# Table of maximum zone-centre phonon frequency without LO shift and volume per atom for crystals of space group C2/c

Calculations with rVV10 in the unnamed code yield the maximum zone-centre phonon frequency without LO shift and volume per atom of the 7 crystals of space group C2/c in the table. No calculation is needed for the mean atomic mass, which follows from the formula.

| crystal | max. phonon at Γ, no LO shift (cm⁻¹) | volume per atom (Å³) | mean atomic mass (u) |
|---|---|---|---|
| H4C4NO | 3126.18 | 9.037 | 8.21 |
| HgH3CSO3 | 3089.46 | 12.665 | 32.85 |
| HgO | 522.06 | 17.092 | 108.29 |
| ZnMoO4 | 847.84 | 12.316 | 37.55 |
| N | 2316.89 | 19.893 | 14.01 |
| SnF4 | 501.46 | 11.985 | 38.94 |
| H8C14N | 3129.45 | 9.988 | 8.27 |

No crystal in the table exceeds the maximum zone-centre phonon frequency without LO shift of H8C14N (3129.45 cm⁻¹), and none falls below that of SnF4 (501.46 cm⁻¹). On the whole, the maximum zone-centre phonon frequency without LO shift falls as the mean atomic mass rises, though not in every case. The tendency does not hold for HgH3CSO3 and N: the mean atomic mass of HgH3CSO3 is higher (32.85 u against 14.01 u), but its maximum zone-centre phonon frequency without LO shift, 3089.46 cm⁻¹, is higher than that of N, 2316.89 cm⁻¹. Among the crystals, 3 contain carbon. Their mean maximum zone-centre phonon frequency without LO shift is 3115.03 cm⁻¹, that of the others 1047.06 cm⁻¹.